The table below lists the mean nearest-neighbour distance, Fermi velocity and density of states near the Fermi level of 6 crystals of space group R-3m that contain tellurium, all calculated with rev-vdW-DF2 in VASP.

| crystal | mean nearest-neighbour distance (Å) | mean Fermi velocity (×10⁵ m/s) | DOS within 0.2 eV of the Fermi level (states/eV per atom) |
|---|---|---|---|
| NiTe | 2.478 | 5.932 | 0.58 |
| HfTe2 | 2.885 | 4.924 | 0.28 |
| PdTe | 2.628 | 7.394 | 0.53 |
| Cd2TeSe | 2.912 | 4.531 | 0.34 |
| SnTe2 | 3.029 | 5.426 | 0.76 |
| Sc2GeTe | 2.790 | 5.656 | 0.19 |

Looking down the column, SnTe2 has the largest mean nearest-neighbour distance in the table (3.029 Å), while NiTe has the smallest (2.478 Å). As a general pattern, the mean nearest-neighbour distance tends to be smaller where the Fermi velocity is higher. Some crystals may not follow it. Exceptions do occur, such as PdTe compared with NiTe. With 7.394 ×10⁵ m/s against 5.932 ×10⁵ m/s, PdTe has the higher Fermi velocity, but its mean nearest-neighbour distance (2.628 Å) is larger than that of NiTe (2.478 Å).